Results for crystals that contain iron, elastic constant C11, mean nearest-neighbour distance, net spin moment per atom and Young's modulus

Below you'll find elastic constant C11, mean nearest-neighbour distance, net spin moment per atom and Young's modulus of 6 crystals that contain iron, as calculated with LDA in SIESTA.

| crystal | C11 (GPa) | mean nearest-neighbour distance (Å) | net moment per atom (μB) | Young's modulus (GPa) |
|---|---|---|---|---|
| VFe3 (Cu3Au type) | 404.07 | 2.4465 | 0.575 | 355.7 |
| TaFe3 (Cu3Au type) | 355.70 | 2.5354 | 0.643 | 279.7 |
| Mn2FeSb (F-43m) | 294.32 | 2.5339 | 0.752 | 231.5 |
| FeNi3 (Cu3Au type) | 363.56 | 2.4374 | 1.155 | 323.6 |
| FeNi (P4/mmm) | 436.71 | 2.4246 | 1.499 | 304.3 |
| Fe3Sn (Cu3Au type) | 237.92 | 2.6226 | 1.580 | 181.9 |

In general, a higher elastic constant C11 goes with a smaller mean nearest-neighbour distance in this table. Not every crystal follows the trend. For VFe3 the elastic constant C11 is 404.07 GPa, higher than the 363.56 GPa of FeNi3, and still its mean nearest-neighbour distance (2.4465 Å) is larger than that of FeNi3 (2.4374 Å).